Crystals of space group P6_3/mmc: band gaps

In this section we turn to 6 crystals of space group P6_3/mmc, whose band gaps were calculated with PBE+D3(BJ) using VASP and are set out in the table below. Before these calculations were made, the structures had been relaxed with a different method, PBE. Unlike the other columns, the mean atomic mass requires no calculation of this kind, since it is fixed by the formula alone.

```
crystal  band gap (eV)  mean atomic mass (u)
SrAgBi           0.000                134.82
CaHCl            3.724                 25.51
Na3P             0.407                 24.99
SrAuBi           0.000                164.52
SrInBi           0.000                137.14
AlN              3.223                 20.49
```

The mean atomic mass and the band gap tend to run in opposite directions: where the mean atomic mass is higher, the band gap is mostly smaller. A departure from this tendency is seen for CaHCl and Na3P. Of the two, CaHCl has the higher mean atomic mass, 25.51 u compared with 24.99 u, whereas its band gap, 3.724 eV, is larger than the 0.407 eV of Na3P. Grouping the crystals shows a mean band gap of 0.000 eV for the 3 that contain strontium, set against 2.451 eV for all the others.